Volume per atom, net spin moment per atom outside the frozen 4f shells and formation energy: calculated values for crystals that contain gallium

The table lists the volume per atom, net spin moment per atom outside the frozen 4f shells and formation energy of 9 crystals that contain gallium, calculated with PBE in VASP. The mean atomic mass is obtained from the formula alone and is not an outcome of the calculations.

| crystal | volume per atom (Å³) | net moment per atom, without frozen 4f (μB) | formation energy (eV/atom) | mean atomic mass (u) |
|---|---|---|---|---|
| Er2Ga3Co (P6_3/mmc) | 18.96 | 0.0 | −0.583 | 100 |
| Nd3Mn2Ga5Sn4 (Immm) | 21.99 | 0.0 | −0.363 | 98 |
| Ho4Ga12Co (Im-3m) | 18.41 | 0.0 | −0.547 | 91 |
| DyGaNi2 (Pnma) | 16.08 | 0.0 | −0.534 | 87 |
| Tm2Ga3Co6 (R-3c) | 14.97 | 0.6 | −0.214 | 82 |
| Nd2Zn4Ga4Ni (P4/mmm) | 19.31 | 0.0 | −0.352 | 81 |
| ErGa2Co3 (P6/mmm) | 14.72 | 0.2 | −0.374 | 81 |
| SmGa2Co3 (P6/mmm) | 15.16 | 0.2 | −0.345 | 78 |
| SmGa8Fe4 (I4/mmm) | 15.00 | 0.5 | −0.278 | 72 |

The formation energy is highest for Tm2Ga3Co6 (−0.214 eV/atom) and lowest for Er2Ga3Co (−0.583 eV/atom). As a rule, a higher formation energy goes with a larger net spin moment per atom outside the frozen 4f shells, though not in every case. The tendency does not hold for Nd2Zn4Ga4Ni and ErGa2Co3. The formation energy of Nd2Zn4Ga4Ni, −0.352 eV/atom, is higher than that of ErGa2Co3, −0.374 eV/atom, but its net spin moment per atom outside the frozen 4f shells, 0.0 μB, is smaller than the 0.2 μB of ErGa2Co3.

Volumes calculated with PBE are usually slightly larger than measured ones. The densities are correspondingly slightly too low.